Calculations with SCAN in VASP were carried out for 12 crystals of space group I4/mmm, and the resulting formation energy and volume per atom are collected in the table.

```
crystal,formation energy (eV/atom),volume per atom (Å³)
Cs2Pb2I5Br,-1.3157,48.542
Cs2Pb2IBr5,-1.5102,42.551
ZrPb3,-0.0479,26.366
Sn4PbS5,-0.4346,24.841
CaSi2,0.1055,23.849
ZrAl3,-0.4928,17.389
ZrGa3,-0.5657,17.040
TiAl4,-0.1873,16.131
As2SeO2,-0.5185,14.170
MoSi2,-0.4558,13.311
WSi2,-0.2778,13.273
Hf3Nb2O10,-3.2775,10.522
```

Of all entries, CaSi2 has the highest formation energy, at 0.1055 eV/atom, while Hf3Nb2O10 has the lowest formation energy, at -3.2775 eV/atom. When volume per atom is compared with formation energy, no clear pattern is found for these crystals.